Table of change in volume per atom and distance to the site's neighbours for point defects in crystals that contain aluminium

Listed below are 14 point defects in crystals that contain aluminium with their change in volume per atom and distance to the site's neighbours, as obtained from PET-OMAD-S calculations in UPET.

```
crystal      crystal structure                                         defect  change in volume (%)  mean distance to neighbours (Å)
AlAgAs2P2                   C2                     Si-doped, cell of 24 atoms                -0.594                           2.3800
InAlSb2                  P-4m2  25% Pb, +1% biaxial strain in the (001) plane                 2.514                           2.9061
AlGaO3                     R-3                                         25% Si                -1.376                           1.8450
AlInBiP                     Pm                     Ge-doped, cell of 32 atoms                -1.899                           2.5669
Al2NiRu                 P4/mmm                                         25% Fe                -0.415                           2.6900
Al2CuAgTe4                 I-4                      S-doped, cell of 32 atoms                -2.394                           2.3637
Al4W                        Cm                     Cd-doped, cell of 30 atoms                 1.127                           2.8191
AlInP2                    P3m1                     Sn-doped, cell of 32 atoms                 1.478                           2.5466
Al7GaSb4As4                 Cm                                       12.5% Sn                 0.245                           2.6037
Al5CuWMo                P4/mmm                     Si-doped, cell of 32 atoms                -0.296                           2.7397
Ti3AlC                   Pm-3m                     Pb-doped, cell of 40 atoms                 0.750                           2.9959
AlRh                 CsCl type                     Ni-doped, cell of 32 atoms                -0.525                           2.5420
Nb3Al                    Pm-3n                     Ta-doped, cell of 32 atoms                 0.007                           2.9855
CaAl8Au4Si                P4mm                     Pt-doped, cell of 28 atoms                -0.537                           2.4842
```

Crystals with a larger distance to the site's neighbours tend to have a larger change in volume per atom as well. An exception to this tendency is Si-doped Al5CuWMo: its distance to the site's neighbours is larger than that of Sn-doped AlInP2 (2.7397 Å against 2.5466 Å), yet its change in volume per atom is smaller (-0.296 % against 1.478 %). Although the distance to the site's neighbours is almost equal for Sn-doped AlInP2 and Ni-doped AlRh, at 2.5466 Å and 2.5420 Å, the change in volume per atom differs markedly: 1.478 % for Sn-doped AlInP2 against -0.525 % for Ni-doped AlRh. At the upper end of the range of distance to the site's neighbours lies Pb-doped Ti3AlC with 2.9959 Å. At the lower end lies AlGaO3 with 25% Si with 1.8450 Å.